## On the density, lattice parameter a and formation energy of crystals of space group P-4m2 that contain phosphorus

We calculated the density, lattice parameter a and formation energy of 8 crystals of space group P-4m2 that contain phosphorus with SevenNet-l3i5, using SevenNet, and the results are given below.

\begin{tabular}{lrrr}
\hline
crystal & density (g/cm³) & a (Å) & formation energy (eV/atom) \\
\hline
Ti4Ni3P8 & 5.1 & 3.4751 & -0.849 \\
Zr4Ni3P8 & 5.7 & 3.5922 & -0.982 \\
In2PN & 5.6 & 3.8764 & 0.034 \\
CdGeP2 & 4.4 & 3.9218 & -0.068 \\
GaInP2 & 4.3 & 4.0450 & -0.313 \\
Zn3Sn2PbP6 & 4.8 & 4.0918 & -0.140 \\
Al3GaSb2P2 & 3.8 & 4.1002 & -0.347 \\
CdSnP2 & 4.6 & 4.1705 & -0.096 \\
\hline
\end{tabular}

On the whole, the density fell as the lattice parameter a rose, though not in every case. This did not hold for Zn3Sn2PbP6 and CdGeP2. Zn3Sn2PbP6 had a larger lattice parameter a (4.0918 Å, against 3.9218 Å for CdGeP2), and yet its density was higher: 4.8 g/cm³ against 4.4 g/cm³. A close match in lattice parameter a between Zn3Sn2PbP6 and Al3GaSb2P2, 4.0918 Å and 4.1002 Å, did not carry over to the density, which was 4.8 g/cm³ and 3.8 g/cm³. The density ranged from 3.8 g/cm³ for Al3GaSb2P2 to 5.7 g/cm³ for Zr4Ni3P8.